Calculations with r2SCAN in VASP gave the outward shift of the neighbours, density of states near the Fermi level and maximum shift of a host atom shown here. The set covers 7 carbon vacancies.

| crystal | crystal structure | defect | mean outward shift of neighbours (Å) | DOS within 0.4 eV of the Fermi level (states/eV per atom) | max. shift of a host atom (Å) |
|---|---|---|---|---|---|
| Al3InC3 | P-6m2 | C vacancy (4-fold site), cell of 27 atoms | 0.157 | 0.165 | 0.3 |
| Sc2CO | R-3m | C vacancy, cell of 27 atoms | 0.096 | 0.182 | 0.1 |
| Hf4CN3 | Pm-3m | C vacancy, cell of 31 atoms | 0.054 | 0.306 | 0.1 |
| Nb2AsC | P6_3/mmc | C vacancy, cell of 31 atoms | 0.025 | 0.328 | 0.0 |
| W4MoC5 | Cm | C vacancy (site 5 of 5), cell of 29 atoms | 0.024 | 0.229 | 0.0 |
| Si4GeC | Imm2 | C vacancy, cell of 29 atoms | -0.057 | 0.164 | 0.2 |
| Si5C | P-6m2 | C vacancy, cell of 35 atoms | -0.230 | 0.199 | 1.6 |

Sorting by outward shift of the neighbours does not sort the maximum shift of a host atom in any clear way. Top of the range in outward shift of the neighbours: the C vacancy in Al3InC3, 0.157 Å. Bottom: the C vacancy in Si5C, -0.230 Å.